**Crystals of space group R3m that contain arsenic: mean nearest-neighbour distance, formation energy and density**

Each of the 8 crystals of space group R3m that contain arsenic in the table was calculated with PBEsol in SIESTA, and the rows give the resulting mean nearest-neighbour distance, formation energy and density.

```
crystal     mean nearest-neighbour distance (Å)  formation energy (eV/atom)  density (g/cm³)
Al2BiAs                                   2.554                     -0.1044              5.1
In5As4P                                   2.623                     -0.2123              5.3
Al2In2As3P                                2.478                     -0.3294              4.4
Ga5As4P                                   2.437                     -0.3349              5.0
AlInAsP                                   2.483                     -0.3446              4.2
GaAl3As4                                  2.473                     -0.4252              4.0
Al5As4P                                   2.442                     -0.4739              3.4
Y2Ni3AsCl                                 2.449                     -0.6263              6.5
```

The mean nearest-neighbour distance and the formation energy move mostly in the same direction: a larger mean nearest-neighbour distance usually goes with a higher formation energy. GaAl3As4 and Ga5As4P go against this tendency: GaAl3As4 has the larger mean nearest-neighbour distance (2.473 Å against 2.437 Å), yet its formation energy is lower, -0.4252 eV/atom against -0.3349 eV/atom. The series Al5As4P -0.4739 eV/atom, Ga5As4P -0.3349 eV/atom, In5As4P -0.2123 eV/atom replaces one element by the next one down its group at each step, and the formation energy increases every time.